The table lists the minimum direct gaps of 17 crystals that contain oxygen, calculated with revPBE in GPAW. A prior relaxation with PBEsol provided the crystal structures for these calculations. The mean atomic mass requires no calculation beyond the formula itself.

```json
[
  {"crystal": "TaVO5 (I4mm)", "minimum direct gap (eV)": 0.20, "mean atomic mass (u)": 44.56},
  {"crystal": "Zn2CdO3 (P6_3mc)", "minimum direct gap (eV)": 0.21, "mean atomic mass (u)": 48.53},
  {"crystal": "Cu2O (Pn-3m)", "minimum direct gap (eV)": 0.60, "mean atomic mass (u)": 47.70},
  {"crystal": "ZnO (P4_2/mnm)", "minimum direct gap (eV)": 0.86, "mean atomic mass (u)": 40.69},
  {"crystal": "WO3 (P4/ncc)", "minimum direct gap (eV)": 1.08, "mean atomic mass (u)": 57.96},
  {"crystal": "WO3 (P6/mmm)", "minimum direct gap (eV)": 1.41, "mean atomic mass (u)": 57.96},
  {"crystal": "BaSc2SnO6 (R32)", "minimum direct gap (eV)": 1.42, "mean atomic mass (u)": 44.19},
  {"crystal": "TiO2 (P2_1/c)", "minimum direct gap (eV)": 2.37, "mean atomic mass (u)": 26.62},
  {"crystal": "Ba2HfTiO6 (Fm-3m)", "minimum direct gap (eV)": 2.51, "mean atomic mass (u)": 59.70},
  {"crystal": "Ta2O5 (C2/m)", "minimum direct gap (eV)": 3.40, "mean atomic mass (u)": 63.13},
  {"crystal": "Mg3ZnO4 (Pm-3m)", "minimum direct gap (eV)": 3.54, "mean atomic mass (u)": 25.29},
  {"crystal": "Zr2HfO6 (I4/mmm)", "minimum direct gap (eV)": 3.71, "mean atomic mass (u)": 50.77},
  {"crystal": "BaCaHf2O6 (Pm)", "minimum direct gap (eV)": 3.75, "mean atomic mass (u)": 63.04},
  {"crystal": "ZrHfO4 (P2_1)", "minimum direct gap (eV)": 3.88, "mean atomic mass (u)": 55.62},
  {"crystal": "K2MgHfO4 (C2/m)", "minimum direct gap (eV)": 3.96, "mean atomic mass (u)": 43.12},
  {"crystal": "Na2CO3 (C2/m)", "minimum direct gap (eV)": 4.41, "mean atomic mass (u)": 17.66},
  {"crystal": "HfO2 (Pca2_1)", "minimum direct gap (eV)": 4.55, "mean atomic mass (u)": 70.16}
]
```

The largest minimum direct gap in the table belongs to HfO2 (4.55 eV), the smallest to TaVO5 (0.20 eV). The mean atomic mass does not follow the minimum direct gap in any clear way here.